**Crystals of space group R-3m that contain selenium: band gap and mean nearest-neighbour distance**

Below you'll find band gap and mean nearest-neighbour distance of 11 crystals of space group R-3m that contain selenium, as calculated with PBE in Quantum ESPRESSO 7.5. Measured band gaps are usually larger than those from PBE.

| crystal | band gap (eV) | mean nearest-neighbour distance (Å) |
|---|---|---|
| CoPtSe2 | 0.000 | 2.360 |
| HgSbSe2 | 0.000 | 2.953 |
| Hg4Te3Se | 0.000 | 3.007 |
| Cd5Se2S3 | 0.000 | 2.786 |
| Ge2SeS | 0.000 | 2.755 |
| CaSnSe2 | 0.961 | 3.006 |
| NaInSe2 | 0.969 | 2.866 |
| RbBiSe2 | 1.067 | 3.118 |
| NaScSe2 | 1.288 | 2.803 |
| NaYSe2 | 1.877 | 2.924 |
| K2CdSe2O6 | 3.565 | 1.989 |

Comparing mean nearest-neighbour distance with band gap across the table, I don't see a clear pattern. Of all entries, RbBiSe2 shows the largest mean nearest-neighbour distance, 3.118 Å, and K2CdSe2O6 the smallest, 1.989 Å. The mean nearest-neighbour distance of HgSbSe2 (2.953 Å) is close to that of NaYSe2 (2.924 Å). Their band gap, however, is 0.000 eV and 1.877 eV respectively.